Band gap, electron affinity and ionisation energy of films that contain germanium: calculated values

Scope: 10 films that contain germanium. Quantities: band gap, electron affinity and ionisation energy. Method: PBE+D3(BJ), run in CP2K 2026.2. Before these calculations, all structures had been relaxed with PBEsol.

| crystal | crystal structure | film | band gap (eV) | electron affinity (eV) | ionisation energy (eV) |
|---|---|---|---|---|---|
| Ge2Sn(100) | C2/m | 12.6 Å, H-capped | 0.3 | 4.12 | 4.4 |
| Ge5Sn(010) | Imm2 | 12.4 Å, H-capped | 0.3 | 3.91 | 4.2 |
| Si2GeC(100) | Pmn2_1 | 8.2 Å | 0.3 | 4.46 | 4.7 |
| Na3AlGeSe(010) | Ima2 | 13.8 Å | 0.5 | 2.21 | 2.7 |
| Ge3Sn(10-10) | P-3m1 | 7.2 Å, H-capped | 0.7 | 3.85 | 4.5 |
| Si4Ge2SnC3(11-20) | P3m1 | 3.5 Å | 0.8 | 4.22 | 5.0 |
| GeSnO4(010) | Cmmm | 13.1 Å | 0.9 | 6.55 | 7.4 |
| SiGe3Sn2(010) | Cm | 6.3 Å, H-capped | 1.3 | 3.42 | 4.8 |
| GeO2(100) | rutile | 6.6 Å | 2.4 | 6.05 | 8.4 |
| SiGeO4(001) | P2_1/c | 7.0 Å | 2.9 | 4.32 | 7.2 |

Sorting by ionisation energy shows a tendency: a higher ionisation energy is usually paired with a larger band gap. Ge2Sn(100) departs from the tendency relative to Na3AlGeSe(010): a higher ionisation energy (4.4 eV against 2.7 eV) with a smaller band gap (0.3 eV against 0.5 eV).

Mean ionisation energy: 7.7 eV for the 3 crystals that contain oxygen, 4.3 eV for the rest. The ionisation energy is highest for GeO2(100), at 8.4 eV, and lowest for Na3AlGeSe(010), at 2.7 eV.